### Results for crystals of space group Pmn2_1: formation energy and effective hole mass

Runs with PBE in Quantum ESPRESSO give the formation energy and effective hole mass of 9 crystals of space group Pmn2_1 shown below.

| crystal | formation energy (eV/atom) | hole mass (mₑ) |
|---|---|---|
| HfTiO4 | −3.19 | 2.1 |
| Ca2Zr2SO5 | −3.01 | 1.4 |
| HfNF | −2.46 | 0.9 |
| GeSnO4 | −1.56 | 1.5 |
| TaNbS5 | −0.72 | 1.0 |
| GaAlP2 | −0.53 | 0.3 |
| TaNbSe5 | −0.48 | 0.6 |
| GaAlSb2 | −0.17 | 0.1 |
| GaInN2 | −0.14 | 0.1 |

As a rule, where the formation energy is higher, the effective hole mass is smaller. Compare GeSnO4 with Ca2Zr2SO5: the formation energy of GeSnO4 is higher at −1.56 eV/atom (against −3.01 eV/atom), but its effective hole mass of 1.5 mₑ is larger than the 1.4 mₑ of Ca2Zr2SO5. Of all entries, GaInN2 has the highest formation energy, −0.14 eV/atom, and HfTiO4 the lowest, −3.19 eV/atom.